For 10 crystals with the half-Heusler structure I calculated the band gaps with LDA, using FLEUR MaX-R8.1, and collected the results in the table below. The crystal structures were relaxed beforehand with PBEsol, not with the method used for these values. The mean atomic mass is listed for reference. It is fixed by the composition, not computed.

| crystal | mean atomic mass (u) | band gap (eV) |
|---|---|---|
| LuPtSb | 163.94 | 0.000 |
| ZnGaSb | 85.62 | 0.000 |
| LuZnSn | 119.69 | 0.000 |
| ScNiBi | 104.21 | 0.187 |
| YPtSb | 135.25 | 0.239 |
| LiZnAs | 49.08 | 0.550 |
| LiZnSb | 64.69 | 0.622 |
| TiCoSb | 76.19 | 1.097 |
| LiZnP | 34.43 | 1.150 |
| LiMgP | 20.74 | 1.415 |

There is a general tendency for the band gap to be smaller when the mean atomic mass is higher, but it is a tendency, not a strict rule. For YPtSb and ZnGaSb, the mean atomic mass is 135.25 u and 85.62 u, and the band gap is 0.239 eV and 0.000 eV. Here the crystal with the higher mean atomic mass has the larger band gap, against the tendency. The 4 crystals that contain lithium have a mean band gap of 0.934 eV, and the rest have a mean of 0.254 eV. In LiZnP 1.150 eV, LiZnAs 0.550 eV, LiZnSb 0.622 eV, one element is replaced by heavier members of the same group, and the band gap shows no steady trend. As a rule, band gaps from LDA come out smaller than those found by measurement.